### Band gap and electron affinity for sheets that contain zirconium

We start from a table of 11 sheets that contain zirconium. For each one it gives the band gap and electron affinity, as calculated with r2SCAN+rVV10 in VASP. These calculations start from structures that had already been relaxed with PBE+D3(BJ).

```
crystal,form,band gap (eV),electron affinity (eV)
ZrHfN2Cl2,single layer,2.370,4.56
ZrBrN,single layer,1.930,4.68
ZrSe3,single layer,0.494,5.04
ZrHf4S10,single layer,1.486,5.20
Zr2HfSe6,2 layers,0.600,5.23
ZrHfSe4,3 layers,0.568,5.24
ZrHfS4,single layer,1.421,5.27
ZrS2,single layer,1.412,5.32
Zr3Se2S4,2 layers,0.916,5.34
ZrSe2,4 layers,0.478,5.35
ZrSnS4,4 layers,0.307,6.46
```

The electron affinity ranges from 4.56 eV for ZrHfN2Cl2 up to 6.46 eV for ZrSnS4. If we order the crystals by electron affinity, the band gap mostly falls along the list. Check ZrHfS4 and ZrSe3 for yourself. ZrHfS4 has the larger electron affinity (5.27 eV, against 5.04 eV for ZrSe3), yet its band gap (1.421 eV) is larger than that of ZrSe3 (0.494 eV). Comparing ZrS2 with Zr2HfSe6 gives a further exception. With an electron affinity of 5.32 eV, ZrS2 lies above Zr2HfSe6 at 5.23 eV, so ZrS2 has the larger electron affinity. Even so, its band gap of 1.412 eV is larger than the 0.600 eV found for Zr2HfSe6. The electron affinity is 5.32 eV for ZrS2 and 5.35 eV for ZrSe2, nearly the same. The band gap, however, is 1.412 eV for the first and 0.478 eV for the second. If we separate the 5 crystals that contain sulfur from the rest, the mean electron affinity is 5.52 eV for the first group and 5.02 eV for the second.